Table of density of states near the Fermi level and surface energy, films that contain palladium

This table holds calculated density of states near the Fermi level and surface energy for 9 films that contain palladium. The method was PBE, and the program was the unnamed code.

| crystal | crystal structure | film | DOS within 0.2 eV of the Fermi level (states/eV per atom) | surface energy (J/m²) |
|---|---|---|---|---|
| Ni4Pd(10-11) | R-3m | 4.5 Å | 1.9 | 1.951 |
| NiPdSi(10-10) | P-62m | 10.7 Å | 0.4 | 1.702 |
| Ni3PdSi4(010) | P2_1/m | 8.5 Å | 0.4 | 1.648 |
| Ti3Pd5(110) | P4/mmm | 9.3 Å | 0.9 | 1.491 |
| Pd2Rh(0001) | CdI2 type | 6.7 Å | 2.1 | 1.348 |
| Zn2NiPd(110) | Pmmm | 4.3 Å | 0.5 | 1.218 |
| ZnPd(101) | P4/mmm | 13.3 Å | 0.3 | 1.149 |
| AuPdSn2(11-20) | P-3m1 | 6.3 Å | 0.5 | 0.746 |
| PdSe2(100) | Pbca | 12.6 Å | 0.5 | 0.223 |

Plotted against the surface energy, the density of states near the Fermi level shows no clear pattern.